The table below lists the density of states near the Fermi level, Drude plasma energy, product of resistivity and mean free path and lattice parameter a of 10 crystals with the bcc structure, calculated at the r2SCAN level with the unnamed code.

| crystal | DOS within 0.2 eV of the Fermi level (states/eV per atom) | Drude plasma energy (eV) | resistivity × mean free path (×10⁻¹⁶ Ω m²) | a (Å) |
|---|---|---|---|---|
| Rh | 1.426 | 8.87 | 4.2 | 3.061 |
| La | 2.750 | 5.08 | 6.9 | 4.243 |
| Na | 0.443 | 6.10 | 14.4 | 4.223 |
| Re | 0.913 | 11.14 | 3.7 | 3.097 |
| Ag | 0.270 | 9.38 | 8.3 | 3.265 |
| Lu | 2.063 | 4.35 | 8.9 | 3.896 |
| Sn | 0.554 | 11.71 | 5.8 | 3.772 |
| Zr | 1.757 | 6.41 | 5.8 | 3.577 |
| Hf | 1.856 | 6.41 | 5.5 | 3.539 |
| Nb | 1.448 | 9.26 | 4.0 | 3.302 |

- In general, a larger product of resistivity and mean free path goes along with a larger lattice parameter a in this set.
- Not all pairs follow the trend. For Ag, the product of resistivity and mean free path is larger than for Sn (8.3 ×10⁻¹⁶ Ω m² against 5.8 ×10⁻¹⁶ Ω m²), while the lattice parameter a of Ag (3.265 Å) is smaller than that of Sn (3.772 Å).
- Among the crystals in the table, La has the largest lattice parameter a (4.243 Å), whereas Rh has the smallest (3.061 Å).